Crystals that contain hafnium: volume per atom and band gap

I calculated the volume per atom and band gap of 14 crystals that contain hafnium with PBE+U in Quantum ESPRESSO 7.5, and the table below lists the results. The mean atomic mass is fixed by the formula, so it is not part of the calculated results.

| crystal | structure | volume per atom (Å³) | band gap (eV) | mean atomic mass (u) |
|---|---|---|---|---|
| HfPbO3 | P4mm | 14.6 | 2.27 | 86.74 |
| HfTiPb2O6 | R3m | 13.7 | 2.87 | 73.68 |
| Ba2HfTiO6 | Fm-3m | 14.0 | 2.69 | 59.70 |
| ZrHfO4 | P-4m2 | 11.4 | 4.29 | 55.62 |
| HfGeO4 | P2/c | 12.6 | 3.35 | 52.52 |
| Hf2TiGeO8 | P2 | 12.8 | 3.32 | 50.46 |
| KLaHfTiO6 | F-43m | 13.2 | 2.64 | 50.04 |
| Sr2HfTiO6 | Fm-3m | 13.2 | 2.82 | 49.76 |
| HfTiO4 | I-4m2 | 13.2 | 2.52 | 48.39 |
| HfTiO4 | P2/c | 13.1 | 3.12 | 48.39 |
| HfSiO4 | Cmmm | 10.4 | 1.89 | 45.10 |
| HfTiGe2O8 | I-4m2 | 11.5 | 2.91 | 41.63 |
| HfTiSiGeO8 | I-4m2 | 11.0 | 2.80 | 37.92 |
| HfTiSi2O8 | I-4m2 | 10.6 | 2.72 | 34.21 |

HfPbO3 has the largest volume per atom in the table (14.6 Å³), and HfSiO4 has the smallest volume per atom (10.4 Å³). Crystals with a higher mean atomic mass mostly have a larger volume per atom as well, though not in every case. One exception is ZrHfO4: its mean atomic mass is higher than that of HfTiO4 (I-4m2) (55.62 u against 48.39 u), yet its volume per atom is smaller (11.4 Å³ against 13.2 Å³). I split the table: the 3 crystals that contain silicon average 10.7 Å³ in volume per atom, the remaining ones 13.0 Å³.